Crystals of space group Pmmm and their calculated maximum atomic spin moment, degree of spin polarisation near the Fermi level and density of states near the Fermi level

The table below lists the maximum atomic spin moment, degree of spin polarisation near the Fermi level and density of states near the Fermi level of 9 crystals of space group Pmmm, calculated at the LDA (VWN) level with FLEUR MaX-R8.1. All calculations were carried out on structures that had been relaxed beforehand using PBEsol.

```
crystal   max. spin moment of an atom (μB)  degree of spin polarisation (%)  DOS within 0.2 eV of the Fermi level (states/eV per atom)
FeCoNiPd                              2.81                             58.2                                                        0.8
FeNiPdPt                              3.08                             54.1                                                        1.0
FeNi2Pt                               2.76                             48.8                                                        1.1
FeCo3                                 2.39                             37.9                                                        1.2
Fe2NiPt                               2.64                             35.5                                                        0.7
Mn2NiPt                               3.50                             28.6                                                        0.7
TaAlCoRu                              0.41                             22.3                                                        0.7
TiAlCoRh                              0.22                              7.5                                                        0.8
TaCoNiRu                              0.49                              1.6                                                        1.0
```

The maximum atomic spin moment and the degree of spin polarisation near the Fermi level tend to increase together, so that crystals whose maximum atomic spin moment is larger mostly show a higher degree of spin polarisation near the Fermi level. This trend does not hold for every pair, however. Of Mn2NiPt and FeNi2Pt, Mn2NiPt has the larger maximum atomic spin moment (3.50 μB against 2.76 μB), yet its degree of spin polarisation near the Fermi level (28.6 %) is lower than that of FeNi2Pt (48.8 %). For the 5 crystals that contain iron, the mean degree of spin polarisation near the Fermi level amounts to 46.9 %, whereas the other crystals have a mean of 15.0 %. The highest degree of spin polarisation near the Fermi level in the table is found for FeCoNiPd, at 58.2 %, and the lowest for TaCoNiRu, at 1.6 %.